# Crystals of space group I-4m2: band gap, volume per atom, formation energy and density

The table below lists the band gap, volume per atom, formation energy and density of 15 crystals of space group I-4m2, which we calculate with SCAN in VASP.

| crystal | band gap (eV) | volume per atom (Å³) | formation energy (eV/atom) | density (g/cm³) |
|---|---|---|---|---|
| Si5C | 0.0 | 16.385 | 0.23 | 2.6 |
| In5Sb3As2 | 0.0 | 32.132 | -0.21 | 5.6 |
| Ge5Sn2Pb3 | 0.0 | 30.579 | 0.15 | 6.6 |
| In5As2N3 | 0.0 | 19.955 | 0.01 | 6.4 |
| Mo3Ge5Sn2 | 0.0 | 23.509 | 0.57 | 6.3 |
| SiPb | 0.0 | 23.808 | 0.62 | 8.2 |
| Si3Ge5Sn2 | 0.3 | 24.034 | 0.09 | 4.7 |
| Si5Sn | 0.5 | 22.158 | 0.12 | 3.2 |
| In5As2P3 | 0.5 | 26.571 | -0.32 | 5.1 |
| Si5Ge | 0.8 | 20.410 | 0.01 | 2.9 |
| Al2InAsP2 | 1.8 | 22.773 | -0.55 | 3.7 |
| KInF4 | 4.8 | 16.359 | -2.73 | 3.9 |
| KGaF4 | 6.1 | 15.346 | -2.87 | 3.3 |
| KScF4 | 6.4 | 15.906 | -3.72 | 2.8 |
| KAlF4 | 7.5 | 14.903 | -3.54 | 2.6 |

Each step down the group in KAlF4 7.5 eV, KGaF4 6.1 eV, KInF4 4.8 eV brings a drop in the band gap. The table shows a tendency for band gap to fall where formation energy rises. The tendency does not hold for Si5Sn and In5Sb3As2. With 0.12 eV/atom against -0.21 eV/atom, Si5Sn has the higher formation energy, yet its band gap (0.5 eV) is larger than that of In5Sb3As2 (0.0 eV).